All values in the table are calculated. They cover the lattice parameter a, elastic constant C11 and Poisson's ratio of 9 crystals of the Cu3Au type and come from r2SCAN runs in the unnamed code.

```
crystal   a (Å)  C11 (GPa)  Poisson's ratio
Ni3Pd    3.6077     288.74             0.31
NiW3     3.8770     328.88             0.37
NbPt3    3.9739     362.10             0.37
Ti3Zn    4.0010     179.77             0.29
ZrAl3    4.0848     196.69             0.23
YPt3     4.0958     263.97             0.32
LuAl3    4.1583     184.59             0.17
YAl3     4.2441     170.92             0.17
LaGa3    4.4493     112.26             0.27
```

Splitting the table, the 3 crystals that contain aluminium give a mean Poisson's ratio of 0.19, the remainder 0.32. On the whole, the Poisson's ratio is higher where the elastic constant C11 is higher. The tendency does not hold for LuAl3 against LaGa3: the elastic constant C11 is higher for LuAl3 (184.59 GPa against 112.26 GPa), whereas its Poisson's ratio is lower (0.17 against 0.27). ZrAl3 and Ti3Zn are a further exception: ZrAl3 has the higher elastic constant C11 (196.69 GPa against 179.77 GPa), yet its Poisson's ratio is lower (0.23 against 0.29).